## Poisson's ratio and density of states near the Fermi level for a set of crystals that contain platinum

Listed are 7 crystals that contain platinum together with their Poisson's ratio and density of states near the Fermi level. The values were calculated in GPAW with PBEsol.

| crystal | Poisson's ratio | DOS within 0.2 eV of the Fermi level (states/eV per atom) |
|---|---|---|
| LiPt3 (Cu3Au type) | 0.3033 | 0.556 |
| Li2GaPt (F-43m) | 0.3272 | 0.338 |
| Pt3Sn (Cu3Au type) | 0.3624 | 0.293 |
| LiCdPtSn (F-43m) | 0.3624 | 0.258 |
| LiGaInPt (F-43m) | 0.3814 | 0.230 |
| Li2CdPt (F-43m) | 0.4033 | 0.306 |
| HfPt (CsCl type) | 0.4175 | 0.783 |

The density of states near the Fermi level ranges from 0.230 states/eV per atom for LiGaInPt to 0.783 states/eV per atom for HfPt. The Poisson's ratio does not appear to follow the density of states near the Fermi level in any systematic way for the crystals listed here.